Computed band gaps of crystals of space group Imm2 that contain sulfur

We run SIESTA 5.4.2 with PBE on 8 crystals of space group Imm2 that contain sulfur and report their calculated band gaps in the table. A relaxation with PBEsol precedes these calculations and fixes the structures. The mean atomic mass does not come from the calculations but follows from the formula.

| crystal | mean atomic mass (u) | band gap (eV) |
|---|---|---|
| Zn5TeSe3S | 72 | 1.344 |
| Cd5SeS4 | 77 | 1.116 |
| Sn2SeS3 | 69 | 0.689 |
| Hf2SeS3 | 89 | 0.232 |
| MgHg2Te2S | 119 | 0.218 |
| Nb2CS | 57 | 0.000 |
| Ge2SeS3 | 53 | 0.000 |
| ReMoTe2S2 | 100 | 0.000 |

For the 5 crystals that contain selenium, the mean band gap is 0.676 eV, while the remaining crystals average 0.073 eV. We find no clear link between the mean atomic mass and the band gap in this set.